Table of change in volume per atom and distance to the site's neighbours for 9 point defects in crystals that contain mercury. The calculations were done in UPET with PET-OMAD-S+D3(BJ).

```json
[
  {"crystal": "MgCdHg2Se4", "crystal structure": "Pmm2", "defect": "Bi-doped, cell of 32 atoms", "change in volume (%)": 1.279, "mean distance to neighbours (Å)": 2.762},
  {"crystal": "Hg3Bi2S2Cl8", "crystal structure": "C2/m", "defect": "25% Pb", "change in volume (%)": 0.109, "mean distance to neighbours (Å)": 2.881},
  {"crystal": "Cd4Hg2SeS5", "crystal structure": "Cm", "defect": "Cl-doped, cell of 36 atoms", "change in volume (%)": 1.056, "mean distance to neighbours (Å)": 2.753},
  {"crystal": "Cd2Hg4Te3S3", "crystal structure": "P3m1", "defect": "8.33% Ga", "change in volume (%)": -0.902, "mean distance to neighbours (Å)": 2.341},
  {"crystal": "Zn3Hg2S5", "crystal structure": "R3m", "defect": "N-doped, cell of 30 atoms", "change in volume (%)": -3.531, "mean distance to neighbours (Å)": 1.942},
  {"crystal": "Hg2TeSe", "crystal structure": "R3m", "defect": "Ga-doped, cell of 28 atoms", "change in volume (%)": -1.350, "mean distance to neighbours (Å)": 2.498},
  {"crystal": "Hg4Te3S", "crystal structure": "P-43m", "defect": "P-doped, cell of 32 atoms", "change in volume (%)": -2.324, "mean distance to neighbours (Å)": 2.429},
  {"crystal": "ZnCd2HgSe3S", "crystal structure": "Pm", "defect": "Sb-doped, cell of 32 atoms", "change in volume (%)": 0.914, "mean distance to neighbours (Å)": 2.646},
  {"crystal": "CdHgS2", "crystal structure": "Pna2_1", "defect": "Zn-doped, cell of 32 atoms", "change in volume (%)": -1.739, "mean distance to neighbours (Å)": 2.321}
]
```

Roughly speaking, distance to the site's neighbours follows change in volume per atom: a larger change in volume per atom mostly goes with a larger distance to the site's neighbours. Cl-doped Cd4Hg2SeS5 and Hg3Bi2S2Cl8 with 25% Pb don't fit this. The change in volume per atom of Cl-doped Cd4Hg2SeS5 is larger (1.056 % vs. 0.109 %), but its distance to the site's neighbours of 2.753 Å is smaller than the 2.881 Å of Hg3Bi2S2Cl8 with 25% Pb. Among the crystals, 4 contain selenium. Their mean change in volume per atom is 0.475 %, against -1.677 % for the remaining ones.